## Films that contain cadmium: mean nearest-neighbour distance and work function

Here are 11 films that contain cadmium. Their mean nearest-neighbour distance and work function were calculated with WC in SIESTA.

| crystal | crystal structure | film | mean nearest-neighbour distance (Å) | work function (eV) |
|---|---|---|---|---|
| Mg6CdPb(0001) | – | 10 Å, Pb at the surface | 3.0880 | 3.406 |
| Mg6CdPd(0001) | – | 10 Å, Pd at the surface | 2.8984 | 3.493 |
| Mg3Cd(0001) | – | 10 Å, Cd at the surface | 3.0968 | 3.516 |
| Cd4PbS5(010) | C2/m | 5.8 Å | 2.6535 | 4.549 |
| CaCd3Ag2Au6(110) | – | 7 Å, Ag at the surface | 2.8526 | 4.510 |
| CaCdAu2(110) | – | 7 Å, Ca at the surface | 2.9186 | 3.407 |
| In2CdSn3(010) | – | 10 Å, Cd at the surface | 3.0952 | 3.896 |
| CaMg2Cd3Au6(110) | – | 7 Å, Mg at the surface | 2.8695 | 4.266 |
| Mg6CdAu(0001) | – | 10 Å, Au at the surface | 2.9545 | 3.540 |
| Cd3Ni2O5(110) | – | 9 Å, Ni at the surface | 1.9908 | 5.129 |
| CaIn2Cd3Au6(110) | – | 7 Å, In at the surface | 2.9146 | 4.409 |

The mean nearest-neighbour distance and the work function tend to move in opposite directions: larger mean nearest-neighbour distance, smaller work function. In2CdSn3(010) and Mg6CdPd(0001) go against this: In2CdSn3(010) has the larger mean nearest-neighbour distance (3.0952 Å vs 2.8984 Å), yet its work function is larger (3.896 eV vs 3.493 eV).